Here 6 crystals of space group Fm-3m that contain chlorine are listed with density, band gap and volume per atom. These values were calculated in GPAW with WC.

| crystal | density (g/cm³) | band gap (eV) | volume per atom (Å³) |
|---|---|---|---|
| Rb2PdCl6 | 3.411 | 1.2 | 26.51 |
| Cs2NaLaCl6 | 3.245 | 4.9 | 32.77 |
| Cs2NaYCl6 | 3.228 | 5.1 | 30.37 |
| K2MoCl6 | 2.746 | 0.0 | 26.00 |
| K2SnCl6 | 2.721 | 2.4 | 27.77 |
| K2TiCl6 | 2.425 | 2.0 | 25.77 |

- The volume per atom and the band gap tend to rise together in this table.
- One exception is Rb2PdCl6. Its volume per atom of 26.51 Å³ exceeds the 25.77 Å³ of K2TiCl6. Its band gap, 1.2 eV, is nevertheless smaller than the 2.0 eV of K2TiCl6.
- Of the crystals in the table, Cs2NaLaCl6 has the largest volume per atom, at 32.77 Å³. The smallest volume per atom belongs to K2TiCl6, at 25.77 Å³.